**Band gaps of crystals of space group P-4m2 that contain sulfur: calculated values**

The table lists the calculated band gaps of 16 crystals of space group P-4m2 that contain sulfur, obtained at the LDA level with FLEUR MaX-R8.1. The calculations started from structures that had already been relaxed with PBEsol. The column of mean atomic masses derived from the formulas, not from the calculations.

```
crystal  mean atomic mass (u)  band gap (eV)
ZnCuS2                   48.3            0.0
Hg2TeS                  140.2            0.0
Hg2SeS                  128.1            0.0
Pb2SeS                  131.4            0.2
Cd2TeS                   96.1            0.3
Cd3HgS4                  83.3            0.4
Cd2SeS                   84.0            0.5
CdPbS2                   95.9            0.9
MgHgS2                   72.3            1.0
Zn3HgS4                  65.6            1.0
CdZnS2                   60.5            1.2
Zn2SeS                   60.4            1.4
Be2TeS                   44.4            1.5
Mg3HgS4                  50.2            1.7
MgZnS2                   38.5            2.4
Mg2SeS                   39.9            2.6
```

Broadly, the crystals with the higher mean atomic masses were those with the smaller band gaps. A counterexample came from CdPbS2 and ZnCuS2: with 95.9 u the mean atomic mass of CdPbS2 was higher than the 48.3 u of ZnCuS2, but its band gap of 0.9 eV was larger than 0.0 eV. Averaged over the 4 crystals that contain magnesium, the band gap came to 1.9 eV. For the others it was 0.6 eV. Along the series Zn2SeS 1.4 eV, Cd2SeS 0.5 eV, Hg2SeS 0.0 eV, in which one element moved down a group of the periodic table, the band gap fell at every step. Band gaps calculated with LDA are usually smaller than measured ones.